Point defects in crystals that contain zirconium: maximum atomic spin moment, defect formation energy and gap between filled and empty levels

For 9 point defects in crystals that contain zirconium we calculated the maximum atomic spin moment, defect formation energy and gap between filled and empty levels with PBEsol, using Quantum ESPRESSO 7.5, and the results are collected in the following table.

| crystal | crystal structure | defect | max. spin moment of an atom (μB) | defect formation energy (eV) | gap between filled and empty levels (eV) |
|---|---|---|---|---|---|
| BaSrZrHfO6 | P4/mmm | Sr vacancy (site 1 of 2), cell of 39 atoms | 0.0 | 8.6 | 0.00 |
| ZrTiPb2O6 | P4mm | O vacancy (next to 1 Ti), cell of 29 atoms | 0.0 | 5.1 | 0.00 |
| Zr3TiO8 | I-42m | H interstitial, cell of 25 atoms | 0.3 | 1.9 | 0.08 |
| ZrSi3O8 | P3 | Si vacancy (site 3 of 3), cell of 35 atoms | 0.4 | 14.9 | 0.09 |
| ZrHf2TiO8 | C2/m | Hf vacancy, cell of 35 atoms | 0.5 | 16.9 | 0.00 |
| ZrHfO4 | I-4m2 | Hf vacancy, cell of 29 atoms | 0.6 | 18.4 | 0.38 |
| ZrHfGe2O8 | I-4 | Ge vacancy (site 2 of 2), cell of 23 atoms | 0.6 | 11.3 | 0.19 |
| ZrHfSi2O8 | I-4 | Si vacancy (site 2 of 2), cell of 23 atoms | 0.6 | 14.3 | 0.38 |
| BaNaZrNbO6 | F-43m | O interstitial, cell of 31 atoms | 1.2 | 2.9 | 0.72 |

Crystals with a larger maximum atomic spin moment mostly have a larger gap between filled and empty levels as well. Not every pair fits. The Hf vacancy in ZrHf2TiO8 has a maximum atomic spin moment of 0.5 μB and the H interstitial in Zr3TiO8 one of 0.3 μB, so the maximum atomic spin moment of the Hf vacancy in ZrHf2TiO8 is larger, but the gap between filled and empty levels of the Hf vacancy in ZrHf2TiO8 is smaller: 0.00 eV, compared with 0.08 eV for the H interstitial in Zr3TiO8. Averaged over the 3 crystals that contain titanium, the gap between filled and empty levels is 0.03 eV. For the rest it is 0.29 eV.